# Calculated maximum atomic spin moment, substitution energy and maximum gap near the Fermi level of indium-doped crystals

The table lists the maximum atomic spin moment, substitution energy and maximum gap near the Fermi level of 9 indium-doped crystals, which we calculate with PBEsol in Quantum ESPRESSO 7.5.

| crystal | crystal structure | defect | max. spin moment of an atom (μB) | substitution energy (eV) | max. gap near the Fermi level (eV) |
|---|---|---|---|---|---|
| Si2SnO6 | C2 | In-doped, cell of 36 atoms | 0.1 | 2.320 | 3.210 |
| Mg2TiGeO6 | R3 | In-doped, cell of 40 atoms | 0.1 | 6.882 | 3.177 |
| Si3SnO8 | C2 | In-doped, cell of 24 atoms | 0.1 | 7.098 | 3.176 |
| WSnO5 | C2 | In-doped, cell of 28 atoms | 0.4 | 2.102 | 2.430 |
| Ge2SiN4 | Cc | In-doped, cell of 28 atoms | 0.1 | 2.571 | 2.236 |
| ZrTi3O8 | C222 | In-doped, cell of 36 atoms | 0.4 | 6.870 | 2.095 |
| ZnS | zinc blende | In-doped, cell of 32 atoms | 0.2 | 1.901 | 1.634 |
| ZrTiPb2O6 | Pmm2 | In-doped, cell of 40 atoms | 0.1 | 1.115 | 0.772 |
| Zn2TeS | R3m | In-doped, cell of 28 atoms | 0.2 | 0.826 | 0.756 |

In-doped Si2SnO6 gives the largest maximum gap near the Fermi level, 3.210 eV. At the other end, In-doped Zn2TeS gives 0.756 eV. Sorting by maximum gap near the Fermi level, we find that the substitution energy mostly rises along with it. A case that does not fit is the comparison of In-doped Si2SnO6 (maximum gap near the Fermi level 3.210 eV, substitution energy 2.320 eV) with In-doped Si3SnO8 (maximum gap near the Fermi level 3.176 eV, substitution energy 7.098 eV), where the larger maximum gap near the Fermi level is accompanied by a lower substitution energy. The maximum gap near the Fermi level barely separates In-doped Si2SnO6 (3.210 eV) from In-doped Si3SnO8 (3.176 eV), while the substitution energy does: 2.320 eV against 7.098 eV. The defects are neutral, and their energies refer to atoms exchanged with the pure elements.